This table holds calculated ionisation energy and band gap for 8 films that contain silicon. The calculations used HSEsol as implemented in the unnamed code. All structures had been relaxed with PBE prior to the calculations.

| crystal | crystal structure | film | ionisation energy (eV) | band gap (eV) |
|---|---|---|---|---|
| Si3Ge4Sn2C(010) | Cm | 3.9 Å | 5.3 | 1.0 |
| Si2GeSn(11-20) | P3m1 | 10.3 Å, H-capped | 4.9 | 1.6 |
| Si2SO3(100) | – | 8 Å, S at the surface | 5.0 | 1.6 |
| Si3Sn(11-20) | R3m | 6.1 Å, H-capped | 5.2 | 2.0 |
| TiSiO4(100) | Cmmm | 9.4 Å | 8.7 | 2.1 |
| SnSiO4(010) | – | 10 Å, O at the surface | 8.2 | 2.7 |
| SiC(10-10) | P6_3mc | 8.0 Å, H-capped | 5.6 | 3.7 |
| SiO2(100) | – | 8 Å, O at the surface | 10.0 | 6.4 |

Of all entries, SiO2(100) shows the highest ionisation energy (10.0 eV) and Si2GeSn(11-20) the lowest ionisation energy (4.9 eV). A higher ionisation energy mostly goes with a larger band gap in this table. One case against the trend: for TiSiO4(100) the ionisation energy is 8.7 eV and the band gap is 2.1 eV, for SiC(10-10) the ionisation energy is 5.6 eV and the band gap is 3.7 eV. The higher ionisation energy here comes with the smaller band gap. Of the listed crystals, 4 contain oxygen. Their mean ionisation energy is 8.0 eV, against 5.2 eV for the remainder.